**Computed densities of states near the Fermi level for crystals of four elements**

For 9 crystals of four elements, the table gives the densities of states near the Fermi level. The calculations used PBE as implemented in Quantum ESPRESSO. All structures were first relaxed with PBEsol. The column for mean atomic mass is derived from the formula alone.

```
crystal      structure  mean atomic mass (u)  DOS within 0.2 eV of the Fermi level (states/eV per atom)
TaPt2Te2Se4       C2/m                   127                                                      0.681
Zr2HfNbN4         Cmmm                    64                                                      0.367
SrCd2SbP          P3m1                    93                                                      0.030
BaAl2PbO6       P4/mmm                    49                                                      0.542
Sr2TiRuO6       P4/mmm                    42                                                      0.334
ZrSi2Ge2C         P3m1                    51                                                      0.466
GaInSbAs           R3m                    95                                                      0.103
AlMo2Si2N5         R3m                    35                                                      0.208
Hf2Nb2CrN5      I4/mmm                    66                                                      0.440
```

TaPt2Te2Se4 has the highest density of states near the Fermi level, at 0.681 states/eV per atom, and SrCd2SbP the lowest, at 0.030 states/eV per atom. The density of states near the Fermi level shows no clear trend with the mean atomic mass.

Whether every crystal here can be made is not shown by calculations of this kind. Some of them exist only on paper.